## A data brief on crystals that contain antimony: volume per atom and density

Listed here are 13 crystals that contain antimony together with their volume per atom and density. The values come from PBE calculations run in VASP 6.6.1. The mean atomic mass is not a result of the calculations. It follows directly from the formula.

| crystal | mean atomic mass (u) | volume per atom (Å³) | density (g/cm³) |
|---|---|---|---|
| Rb4Sb (Im-3m) | 92.7 | 68.56 | 2.25 |
| Sn2Sb3 (R-3c) | 120.5 | 34.99 | 5.72 |
| BiSb4 (P4/mmm) | 139.2 | 31.98 | 7.23 |
| B2SbI3 (P-4m2) | 87.3 | 31.37 | 4.62 |
| RbSbS3 (cubic perovskite) | 60.7 | 30.77 | 3.27 |
| Al3Ga2Sb5 (Cm) | 82.9 | 30.20 | 4.56 |
| CsSi4Sb2 (Fmmm) | 69.8 | 28.45 | 4.08 |
| MoSb5 (P-6m2) | 117.5 | 25.36 | 7.69 |
| Mg2Sb (R-3m) | 56.8 | 24.69 | 3.82 |
| Al2Ga3Sb3 (P-6m2) | 78.6 | 24.10 | 5.41 |
| Ge2Sb2Se (Cmmm) | 93.6 | 24.07 | 6.45 |
| Bi3SbO3 (P4/mmm) | 113.8 | 19.21 | 9.84 |
| Al4B3Sb (Pm) | 32.8 | 14.10 | 3.86 |

The highest density in the table belongs to Bi3SbO3, at 9.84 g/cm³, and the lowest to Rb4Sb, at 2.25 g/cm³. In most cases, a crystal whose mean atomic mass is higher also has a higher density. The trend does not hold for Rb4Sb and CsSi4Sb2. Although Rb4Sb has a higher mean atomic mass (92.7 u versus 69.8 u), its density is lower, at 2.25 g/cm³ compared with 4.08 g/cm³. Rb4Sb has heavier atoms than CsSi4Sb2, yet it is less dense. This is explained by its volume per atom of 68.56 Å³, compared with 28.45 Å³, as density is mass over volume per atom. The mean atomic mass of Rb4Sb, 92.7 u, is close to the 93.6 u of Ge2Sb2Se. Their values of the density are well apart, 2.25 g/cm³ and 6.45 g/cm³.